Table of formation energy, minimum direct gap and density for crystals of space group Pmm2

This memo covers 7 crystals of space group Pmm2. For each one the table gives the formation energy, minimum direct gap and density, calculated with PBE in SIESTA.

```json
[
  {"crystal": "RbLaSeO", "formation energy (eV/atom)": -2.088, "minimum direct gap (eV)": 1.2, "density (g/cm³)": 4.10},
  {"crystal": "Sr2ZrSnO6", "formation energy (eV/atom)": -2.854, "minimum direct gap (eV)": 2.4, "density (g/cm³)": 5.58},
  {"crystal": "Ba3HfTi2O9", "formation energy (eV/atom)": -3.293, "minimum direct gap (eV)": 2.6, "density (g/cm³)": 6.59},
  {"crystal": "BNO2", "formation energy (eV/atom)": -0.814, "minimum direct gap (eV)": 0.3, "density (g/cm³)": 2.52},
  {"crystal": "BaCaPI", "formation energy (eV/atom)": -1.264, "minimum direct gap (eV)": 1.1, "density (g/cm³)": 3.10},
  {"crystal": "Zr3HfSe8", "formation energy (eV/atom)": -1.110, "minimum direct gap (eV)": 0.5, "density (g/cm³)": 6.12},
  {"crystal": "CsInSO", "formation energy (eV/atom)": -1.144, "minimum direct gap (eV)": 0.4, "density (g/cm³)": 4.35}
]
```

I see a tendency for the formation energy to run against the minimum direct gap: where the minimum direct gap is larger, the formation energy is mostly lower. I find that Zr3HfSe8 and CsInSO break the tendency. Zr3HfSe8 has the larger minimum direct gap (0.5 eV to 0.4 eV), while its formation energy, -1.110 eV/atom, is higher than that of CsInSO, -1.144 eV/atom. I find the largest minimum direct gap for Ba3HfTi2O9, 2.6 eV, and the smallest minimum direct gap for BNO2, 0.3 eV.